We calculated the net spin moment per atom and work function of 9 films with (10-10) faces. The method was PBEsol, and the program was SIESTA. The crystal structures were relaxed beforehand with PBE.

| crystal | crystal structure | film | net moment per atom (μB) | work function (eV) |
|---|---|---|---|---|
| Zr2VN3(10-10) | – | 8 Å, V at the surface | 0.160 | 3.15 |
| Co2Pd(10-10) | P6_3/mmc | 14.5 Å | 1.380 | 4.34 |
| Co2Rh(10-10) | CdI2 type | 9.0 Å | 1.370 | 4.43 |
| CoRh(10-10) | R-3m | 3.8 Å | 1.385 | 4.50 |
| NbMnAs2(10-10) | P-3m1 | 9.3 Å | 0.878 | 4.71 |
| CrSb(10-10) | NiAs type | 3.5 Å | 1.625 | 4.74 |
| CoRu(10-10) | P-3m1 | 4.6 Å | 0.864 | 4.76 |
| MnCdTe2(10-10) | P-3m1 | 11.0 Å | 1.217 | 4.90 |
| NiAu(10-10) | R-3m | 6.5 Å | 0.310 | 5.06 |

Knowing the net spin moment per atom of a crystal in this table does not help predict its work function. Of all crystals listed, CrSb(10-10) has the largest net spin moment per atom (1.625 μB). Zr2VN3(10-10) has the smallest net spin moment per atom (0.160 μB).